### Density and mean nearest-neighbour distance of crystals of space group I4/mmm that contain nickel

Here are 20 crystals of space group I4/mmm that contain nickel with their density and mean nearest-neighbour distance. The values come from PBE calculations run in VASP. No calculation is behind the mean atomic mass. It is read off the formula.

| crystal | mean atomic mass (u) | density (g/cm³) | mean nearest-neighbour distance (Å) |
|---|---|---|---|
| AlNi2Cu2 | 54.29 | 7.7 | 2.4684 |
| CaNi2Si2 | 42.73 | 4.6 | 2.4681 |
| BaNi2As2 | 80.91 | 6.6 | 2.5861 |
| Al2CoNi2 | 46.06 | 6.6 | 2.4515 |
| Co3Ni2Si10 | 38.34 | 4.9 | 2.3152 |
| Co2NiSi6 | 38.34 | 4.9 | 2.3131 |
| Ni5Au3 | 110.55 | 13.5 | 2.6543 |
| MnFe3Ni4 | 57.16 | 8.3 | 2.5277 |
| RbNi2As2 | 70.54 | 5.3 | 2.5952 |
| YNi2Ge2 | 70.31 | 7.2 | 2.5162 |
| TaNi2 | 99.45 | 12.4 | 2.6001 |
| NdNi2Ge2 | 81.38 | 7.9 | 2.5465 |
| SrNi2As2 | 70.97 | 6.4 | 2.5608 |
| MnNi2 | 57.44 | 8.1 | 2.5101 |
| Mn2Fe2Ni3Pt9 | 134.59 | 15.7 | 2.6708 |
| MgInNi2 | 64.13 | 7.2 | 2.6809 |
| NiIr2Si6 | 67.96 | 7.6 | 2.4189 |
| LaNi2Ge2 | 80.31 | 7.6 | 2.5695 |
| CoNi4Si10 | 38.30 | 4.8 | 2.3342 |
| Fe4Ni | 56.41 | 8.0 | 2.4739 |

There is a rough trend. A higher mean atomic mass usually comes with a larger mean nearest-neighbour distance. Compare NdNi2Ge2 and MgInNi2: NdNi2Ge2 has a mean atomic mass of 81.38 u and MgInNi2 one of 64.13 u, so NdNi2Ge2 has the higher mean atomic mass. Its mean nearest-neighbour distance is smaller, though: 2.5465 Å for NdNi2Ge2, 2.6809 Å for MgInNi2. Of all the crystals here, Co2NiSi6 has the smallest mean nearest-neighbour distance, 2.3131 Å, and MgInNi2 the largest, 2.6809 Å.